**Calculated density and lattice parameter a of crystals with the fcc structure**

Here we collect 9 crystals with the fcc structure. For each one the table gives the density and lattice parameter a, calculated with RPBE+D4 using VASP.

```
crystal  density (g/cm³)  a (Å)
Hf                 13.16  4.483
Nb                  8.36  4.194
W                  19.02  4.005
Sb                  7.94  4.669
Au                 19.06  4.095
Y                   4.59  5.049
Ti                  4.59  4.106
Al                  2.88  3.963
Zn                  7.50  3.870
```

Among these crystals, Y has the largest lattice parameter a (5.049 Å) and Zn the smallest (3.870 Å). Knowing the density of one of these crystals tells you little about its lattice parameter a.